Here we summarize r2SCAN calculations in GPAW of the minimum optical phonon frequency, Fermi velocity and maximum zone-centre phonon frequency without LO shift for 8 crystals that contain titanium.

```
crystal             min. optical phonon at Γ (cm⁻¹)  mean Fermi velocity (×10⁵ m/s)  max. phonon at Γ, no LO shift (cm⁻¹)
TiCo2Bi (Heusler)                               -96                             1.7                                190.97
TiPt3 (Cu3Au type)                               99                             2.9                                170.18
TiAlNi2 (Heusler)                               117                             3.3                                332.96
Ti3Cu (Cu3Au type)                              157                             1.6                                268.74
TiCo2Ir (P4/mmm)                                168                             3.2                                266.70
TiIn (P4/mmm)                                   173                             4.0                                238.65
TiCu (P4/nmm)                                   182                             3.9                                311.83
TiGa (P4/mmm)                                   202                             4.7                                269.49
```

The Fermi velocity is highest for TiGa, with 4.7 ×10⁵ m/s, and lowest for Ti3Cu, with 1.6 ×10⁵ m/s. The minimum optical phonon frequency and the Fermi velocity tend to move in the same direction here, so crystals with a higher minimum optical phonon frequency generally have a higher Fermi velocity. The trend does not hold for Ti3Cu and TiPt3. With 157 cm⁻¹ against 99 cm⁻¹, Ti3Cu has the higher minimum optical phonon frequency, and still its Fermi velocity, at 1.6 ×10⁵ m/s, is lower than that of TiPt3, at 2.9 ×10⁵ m/s. In the phonon table, a negative frequency stands for an imaginary one. Any such entry means the structure is not stable in this form.